### Computed formation energy and Poisson's ratio of selected crystals of four elements

The table lists the formation energy and Poisson's ratio of 14 crystals of four elements, as calculated at the SevenNet-0 level with SevenNet 0.13.0.

| crystal | structure | formation energy (eV/atom) | Poisson's ratio |
|---|---|---|---|
| MoSn3TeS7 | R3m | −0.42 | 0.30 |
| Na2TaSbO6 | P2_1/c | −2.15 | 0.21 |
| YScInN3 | Imm2 | −1.15 | 0.29 |
| Ba2TiPbO6 | Amm2 | −2.43 | 0.23 |
| Mg3Cd3SeS5 | Pmm2 | −0.92 | 0.32 |
| Cs4Ga3BSe12 | P1 | −0.74 | 0.39 |
| Ga5Sb2As2P | R3m | −0.25 | 0.33 |
| Al4AgRhRu2 | R-3m | −0.64 | 0.39 |
| Bi4IBr3O4 | Pm | −1.08 | 0.30 |
| Sc6InBiN8 | C2/m | −1.32 | 0.29 |
| TiNbCN | P3m1 | −0.82 | 0.30 |
| Cd2SeSO8 | Pm | −1.14 | 0.33 |
| LiHf2InO6 | R3 | −2.82 | 0.29 |
| Mg3CdTe2S2 | Cmm2 | −0.98 | 0.35 |

- Among the crystals listed, the formation energy is highest for Ga5Sb2As2P, at −0.25 eV/atom, and lowest for LiHf2InO6, at −2.82 eV/atom.
- The formation energy and the Poisson's ratio are found to rise together in most cases.
- A departure from this tendency is seen for MoSn3TeS7 and Mg3CdTe2S2. Although the formation energy of MoSn3TeS7 (−0.42 eV/atom) is higher than that of Mg3CdTe2S2 (−0.98 eV/atom), its Poisson's ratio is lower, at 0.30 against 0.35.
- When the crystals are divided according to whether they contain oxygen, mean formation energies of −1.92 eV/atom (for the 5 that do) and −0.80 eV/atom (for the others) are found.